**Tabulated density and lattice parameter a for crystals with the zinc-blende structure**

Collected below are the density and lattice parameter a of 6 crystals with the zinc-blende structure, obtained from BLYP+D3(BJ) calculations carried out with GPAW 26.7.0.

| crystal | density (g/cm³) | a (Å) |
|---|---|---|
| BP | 3.0 | 4.51 |
| GaP | 4.1 | 5.49 |
| GaAs | 5.2 | 5.70 |
| CuI | 5.9 | 6.00 |
| InAs | 5.5 | 6.11 |
| CdTe | 5.8 | 6.50 |

At the upper end of the lattice parameter a values stands CdTe with 6.50 Å. The lower end is held by BP, with 4.51 Å. Broadly speaking, density and lattice parameter a move together: the crystals whose density is higher mostly show a larger lattice parameter a. The tendency is not without exceptions. Thus CuI has a higher density than InAs (5.9 g/cm³ against 5.5 g/cm³), yet its lattice parameter a is smaller: 6.00 Å compared with 6.11 Å.